Crystals that contain cadmium and their calculated band gaps

PW91 calculations with VASP 6.6.1 were performed for 9 crystals that contain cadmium, and the resulting band gaps are given in the table. The geometries used here were obtained from an earlier relaxation with PBE. The mean atomic mass column is determined by the formula of each crystal, not by the calculations.

| crystal | structure | band gap (eV) | mean atomic mass (u) |
|---|---|---|---|
| Cd2P2O7 | C2/m | 2.91 | 36.25 |
| Cd2As2O7 | C2/m | 1.68 | 44.24 |
| CaZnCd2O4 | P3m1 | 0.64 | 49.28 |
| Cd2Sb2O7 | C2/m | 0.84 | 52.76 |
| Cd2Bi2O7 | C2/m | 0.00 | 68.62 |
| CaCd2As2 | P-3m1 | 0.20 | 82.95 |
| CdCu2Sn | P-6m2 | 0.00 | 89.55 |
| Cd2TeSe | C2/m | 0.00 | 107.85 |
| ZnCdTe2 | R3m | 0.64 | 108.25 |

The series Cd2P2O7 2.91 eV, Cd2As2O7 1.68 eV, Cd2Sb2O7 0.84 eV, Cd2Bi2O7 0.00 eV shows the band gap falling at each step as one element is replaced by the next heavier member of its group. As a general tendency, crystals whose band gap is larger have a lower mean atomic mass. This tendency is not followed by ZnCdTe2 and Cd2Bi2O7. Although the band gap of ZnCdTe2 is larger (0.64 eV against 0.00 eV), its mean atomic mass of 108.25 u is higher than the 68.62 u of Cd2Bi2O7.